# Band gap and lattice parameter a of crystals of space group Fm-3m that contain chlorine

For 10 crystals of space group Fm-3m that contain chlorine the table gives band gap and lattice parameter a, each value calculated at the LDA level with CP2K.

\begin{tabular}{lrr}
\hline
crystal & band gap (eV) & a (Å) \\
\hline
K2SnCl6 & 1.92 & 9.66 \\
Cs2SnCl6 & 2.22 & 10.02 \\
Rb2AgSbCl6 & 0.85 & 10.37 \\
Cs2AlInCl6 & 2.42 & 10.40 \\
Cs2AgSbCl6 & 0.87 & 10.43 \\
K2LaAgCl6 & 2.71 & 10.61 \\
Rb2LaAgCl6 & 2.93 & 10.63 \\
Cs2LaAgCl6 & 3.34 & 10.67 \\
Rb2ScTlCl6 & 2.95 & 10.68 \\
Cs2ScTlCl6 & 3.06 & 10.72 \\
\hline
\end{tabular}

Cs2ScTlCl6 comes out with the largest lattice parameter a in the table, 10.72 Å, while K2SnCl6 has the smallest, 9.66 Å. Looking across the table, a larger band gap tends to come with a larger lattice parameter a. An exception is K2SnCl6: its band gap is larger than that of Rb2AgSbCl6 (1.92 eV against 0.85 eV), yet its lattice parameter a is smaller (9.66 Å against 10.37 Å). The series K2LaAgCl6 10.61 Å, Rb2LaAgCl6 10.63 Å, Cs2LaAgCl6 10.67 Å swaps a single element for the next one down its group, and the lattice parameter a goes up each time. Band gaps calculated with LDA usually come out smaller than measured ones. Keep in mind that the calculations say nothing about whether each crystal can be made, and some of these exist only on paper.